Listed below are 12 point defects in crystals that contain iron with their maximum atomic spin moment and density of states near the Fermi level. All values were computed with LDA using FLEUR MaX-R8.1. The geometries come from an earlier relaxation with PBEsol.

| crystal | crystal structure | defect | max. spin moment of an atom (μB) | DOS within 0.4 eV of the Fermi level (states/eV per atom) |
|---|---|---|---|---|
| FePt3 | Cu3Au type | Pt vacancy, cell of 31 atoms | 3.120 | 1.089 |
| FeNi6Pt | P4/mmm | 16.7% Au | 2.741 | 1.186 |
| FeCoNiPt | Pmmm | 25% Al | 2.723 | 0.992 |
| FeCo3Ni3Pt | Pmm2 | 16.7% Ir | 2.589 | 1.329 |
| AlFeCo2 | P4/mmm | 25% Mo | 2.576 | 0.852 |
| FeCo2Si | Heusler | Zn-doped, cell of 32 atoms | 2.574 | 1.136 |
| AlFe3 | Fm-3m | 25% Sn | 2.406 | 1.051 |
| FeCo2Ni | P4/mmm | 25% Al | 2.381 | 1.186 |
| Fe4CoNi3 | Cmmm | 16.7% Pt | 2.369 | 1.266 |
| Fe2CoNi | P4/mmm | 12.5% Ga | 2.160 | 1.275 |
| CaTaFe4 | F-43m | Hf-doped, cell of 24 atoms | 1.482 | 0.980 |
| Fe3Re | P6_3/mmc | 25% Cd | 1.165 | 1.249 |

Within this set, the density of states near the Fermi level does not follow the maximum atomic spin moment in any recognizable way. At the two ends of the range in density of states near the Fermi level stand FeCo3Ni3Pt with 16.7% Ir, with 1.329 states/eV per atom, and AlFeCo2 with 25% Mo, with 0.852 states/eV per atom.